For 12 oxygen-doped crystals, the maximum atomic spin moment and maximum gap near the Fermi level were calculated with PBEsol, using the unnamed code, and are given below.

| crystal | crystal structure | defect | max. spin moment of an atom (μB) | max. gap near the Fermi level (eV) |
|---|---|---|---|---|
| NiF2 | rutile | O-doped, −0.8% biaxial strain in the (001) plane, cell of 24 atoms | 1.62 | 0.4 |
| B3PC6N2 | P1 | O-doped, cell of 48 atoms | 0.23 | 0.7 |
| Rb2MnCl6 | Fm-3m | O-doped, cell of 36 atoms | 2.79 | 0.7 |
| BAs | – | O-doped, sheet, cell of 32 atoms | 0.05 | 0.8 |
| Ca3LiMgB3N6 | R-3m | O-doped, cell of 28 atoms | 0.06 | 1.2 |
| Si3Ge3N8 | Cc | O-doped, cell of 28 atoms | 0.13 | 1.7 |
| PbClF | Pmmn | O-doped, −2% biaxial strain in the (100) plane, cell of 24 atoms | 0.34 | 3.0 |
| PH4F | P6_3mc | O-doped, cell of 36 atoms | 0.10 | 3.4 |
| CsAs4F13 | I-4 | O-doped, cell of 36 atoms | 0.15 | 3.5 |
| BN | – | O-doped, sheet, cell of 32 atoms | 0.03 | 4.5 |
| KHF2 | I4/mcm | O-doped, cell of 32 atoms | 0.37 | 5.2 |
| CaF2 | fluorite | O-doped, cell of 48 atoms | 0.79 | 5.9 |

No crystal in the table had a maximum atomic spin moment above that of O-doped Rb2MnCl6, which was 2.79 μB, or below that of O-doped BN, which was 0.03 μB. No clear relation between the maximum gap near the Fermi level and the maximum atomic spin moment was seen in this table.